Computed band gap and volume per atom, crystals of space group Cm

The table gives band gap and volume per atom for 8 crystals of space group Cm, calculated with TPSS in VASP. Unlike the other columns, mean atomic mass follows from the formula alone.

```
crystal      band gap (eV)  mean atomic mass (u)  volume per atom (Å³)
GaIn5Sb3As3            0.0                102.82                 31.38
AlIn5As4P2             0.2                 80.23                 27.08
Si3Ge9Sn4              0.0                 75.80                 25.73
GeSnS2                 0.2                 63.86                 22.66
Al6Co2RhRu3            0.0                 57.16                 12.75
ScIn3O6                1.7                 48.54                 13.23
ScGa3O6                2.8                 35.01                 11.39
ScAl3O6                4.3                 22.19                 10.43
```

Along ScAl3O6 4.3 eV, ScGa3O6 2.8 eV, ScIn3O6 1.7 eV only one element changes, moving down its group. Each step lowers the band gap. A higher mean atomic mass tends to go with a smaller band gap, though not in every case. One exception: AlIn5As4P2 has a higher mean atomic mass than Al6Co2RhRu3, 80.23 u against 57.16 u, but a larger band gap, 0.2 eV against 0.0 eV. Among the crystals, the 3 that contain oxygen average 2.9 eV in band gap. The others average 0.1 eV.

These calculations say nothing about whether each crystal can be made. Some have only ever existed on paper.